## Minimum direct gap and electron affinity of sheets that contain bismuth: Calculated Values

The table lists the minimum direct gap and electron affinity of 11 sheets that contain bismuth, calculated with LDA in GPAW 26.7.0. All calculations use structures previously relaxed with r2SCAN+D3(BJ).

```
crystal	form	minimum direct gap (eV)	electron affinity (eV)
Bi2TeSe2	turned 180°, Se over Se	1.1	5.108
SrBiS2F	2 layers	0.6	4.851
Bi2S2O	2 layers	0.6	4.642
BiBr3	single layer	3.0	4.216
Bi2S3	3 layers	0.6	5.656
Bi3SbTe3Se3	single layer	1.1	4.708
BiSbSe3	3 layers	0.3	5.358
BiSbTe3	single layer	1.0	4.657
BiSbTe2Se	single layer	1.1	4.490
Bi2Se3	3 layers	0.4	5.447
BiI3	2 layers	2.4	4.277
```

Where the minimum direct gap is larger, the electron affinity is usually smaller. The tendency fails for Bi2TeSe2 and Bi2S2O. Although Bi2TeSe2 has the larger minimum direct gap, 1.1 eV against 0.6 eV, its electron affinity of 5.108 eV is larger than the 4.642 eV of Bi2S2O. At 3.0 eV, the minimum direct gap of BiBr3 is the largest in the set, and at 0.3 eV, that of BiSbSe3 is the smallest.